For 8 crystals of space group Pm, the band gap and volume per atom were calculated with GFN1-xTB using tblite, and the table gives the results. No calculation enters the mean atomic mass, which the formula alone fixes.

| crystal | band gap (eV) | volume per atom (Å³) | mean atomic mass (u) |
|---|---|---|---|
| Si5GeN8 | 3.91 | 11.56 | 23 |
| Si5SnN8 | 1.63 | 11.57 | 27 |
| B2PN | 1.01 | 12.30 | 17 |
| Si5PbN8 | 2.09 | 12.34 | 33 |
| W4Se5S3 | 1.45 | 18.05 | 102 |
| TaMo3Se3S5 | 0.00 | 18.09 | 72 |
| Si8Ge7C | 0.00 | 21.60 | 47 |
| ZrMoS5 | 0.23 | 25.18 | 50 |

Replacing one element by the next heavier one in its group does not shift the band gap steadily: Si5GeN8 3.91 eV, Si5SnN8 1.63 eV, Si5PbN8 2.09 eV. Crystals with a larger band gap mostly have a smaller volume per atom. Compare ZrMoS5 with TaMo3Se3S5: the band gap is 0.23 eV against 0.00 eV, while the volume per atom is 25.18 Å³ against 18.09 Å³, so ZrMoS5 has the larger volume per atom despite the larger band gap.